Band gaps of crystals of three elements

For 7 crystals of three elements, I calculated band gaps with RPBE in the unnamed plane-wave code, and the table collects them. The column for mean atomic mass doesn't depend on the calculations at all, only on the formula.

```json
[
  {"crystal": "ScTl2Co3", "structure": "P6/mmm", "band gap (eV)": 0.00, "mean atomic mass (u)": 105},
  {"crystal": "ZrReH", "structure": "P4/nmm", "band gap (eV)": 0.00, "mean atomic mass (u)": 93},
  {"crystal": "CsSnI3", "structure": "cubic perovskite", "band gap (eV)": 0.37, "mean atomic mass (u)": 126},
  {"crystal": "LiInTe2", "structure": "chalcopyrite", "band gap (eV)": 1.39, "mean atomic mass (u)": 94},
  {"crystal": "BaZrO3", "structure": "cubic perovskite", "band gap (eV)": 3.29, "mean atomic mass (u)": 55},
  {"crystal": "TlCdF3", "structure": "cubic perovskite", "band gap (eV)": 3.95, "mean atomic mass (u)": 75},
  {"crystal": "KZnF3", "structure": "cubic perovskite", "band gap (eV)": 4.05, "mean atomic mass (u)": 32}
]
```

In general, a higher mean atomic mass goes with a smaller band gap in this table. Compare CsSnI3 with ZrReH: CsSnI3 has the higher mean atomic mass, 126 u against 93 u, while its band gap of 0.37 eV is larger than the 0.00 eV of ZrReH.